**Calculated band gap and lattice parameter a for crystals of space group R3m that contain iodine**

For 7 crystals of space group R3m that contain iodine we calculated the band gap and lattice parameter a with PBEsol in CP2K, and the table collects the results. Keep in mind that the mean atomic mass comes from the formula, not from the calculations.

| crystal | band gap (eV) | mean atomic mass (u) | a (Å) |
|---|---|---|---|
| CsIO3 | 2.016 | 62 | 6.5295 |
| KIO3 | 1.197 | 43 | 6.1579 |
| NaIO3 | 0.965 | 40 | 5.9770 |
| Zr2Fe2AsI | 0.608 | 83 | 4.1842 |
| Cu2IBr | 0.332 | 83 | 4.1055 |
| CdHgAsI | 0.000 | 129 | 4.5266 |
| Au2IBr | 0.000 | 150 | 4.4105 |

The lattice parameter a and the band gap mostly go up together here. Where the lattice parameter a is larger, the band gap is usually larger too. One pair that breaks the pattern is CdHgAsI and Zr2Fe2AsI. The lattice parameter a of CdHgAsI is 4.5266 Å and that of Zr2Fe2AsI is 4.1842 Å, yet the band gap of CdHgAsI, 0.000 eV, is smaller than the 0.608 eV of Zr2Fe2AsI. The lattice parameter a is largest for CsIO3 (6.5295 Å) and smallest for Cu2IBr (4.1055 Å). The 3 crystals that contain oxygen have a mean lattice parameter a of 6.2215 Å. For the rest, the mean is 4.3067 Å.